For 9 films that contain selenium, the mean nearest-neighbour distance, electron affinity and minimum direct gap given here were calculated with r2SCAN, using VASP 6.6.1.

```
crystal            crystal structure    film  mean nearest-neighbour distance (Å)  electron affinity (eV)  minimum direct gap (eV)
Zn2BeSeS2(010)                  Imm2  11.1 Å                                2.189                     2.9                    3.184
ZnCd2TeSe2(11-20)               P3m1   4.4 Å                                2.517                     3.5                    2.390
BeCd4Te3Se2(010)                  Cm   8.7 Å                                2.534                     3.8                    2.016
Cd2SeS(100)                   Pmn2_1   6.3 Å                                2.524                     4.0                    2.013
Hg3Te2Se(100)                  I-4m2   4.5 Å                                2.691                     4.0                    1.233
Zn3Te2Se(11-20)                 P3m1   4.3 Å                                2.476                     2.9                    2.885
SrMgSe2(110)                  P4/mmm  11.8 Å                                2.802                     3.0                    1.744
MgCdSeS(11-20)                  P3m1  12.5 Å                                2.485                     3.8                    2.385
Cd3SeS2(110)                  Cmc2_1  18.8 Å                                2.543                     4.4                    1.771
```

SrMgSe2(110) and Cd3SeS2(110) have nearly the same minimum direct gap, 1.744 eV and 1.771 eV, yet differ clearly in electron affinity, with 3.0 eV against 4.4 eV. In general, a larger minimum direct gap goes together with a smaller electron affinity in this set, although the relation is not strict.

An exception is BeCd4Te3Se2(010) compared with SrMgSe2(110): its minimum direct gap is larger, 2.016 eV against 1.744 eV, yet its electron affinity, 3.8 eV, is larger than the 3.0 eV of SrMgSe2(110). The 3 crystals that contain zinc have a mean electron affinity of 3.1 eV, against 3.8 eV for the remaining entries.